This table holds the calculated band gaps of 11 crystals that contain bromine. The calculations were done in CP2K at the PBE level. The structures used here come from an earlier relaxation with PBEsol. The column with the mean atomic mass needs no calculation, since the formula alone determines it.

```
crystal     structure  mean atomic mass (u)  band gap (eV)
Li3AgBr4         R-3m                  56.0           3.00
InTlBrCl         P4mm                 108.6           1.29
ZnCoAsBr          R3m                  69.8           0.00
CsSrBr3          Pnma                  92.0           4.65
In4BrCl3       P4/mmm                  80.7           0.83
Cs2GePbBr6      Fm-3m                 102.5           0.86
CsHgBr3      P6_3/mmc                 114.6           1.67
CaTiAsBr         Pmm2                  60.7           0.00
RbCuAgBr4       I-4m2                  82.4           0.00
BaBrF          P4/nmm                  78.7           5.39
YBiSbBrO4      I4/mmm                  70.4           0.91
```

If you sort the crystals by mean atomic mass, the band gap does not rise or fall in any clear pattern.

Keep in mind that PBE usually gives band gaps smaller than the measured values.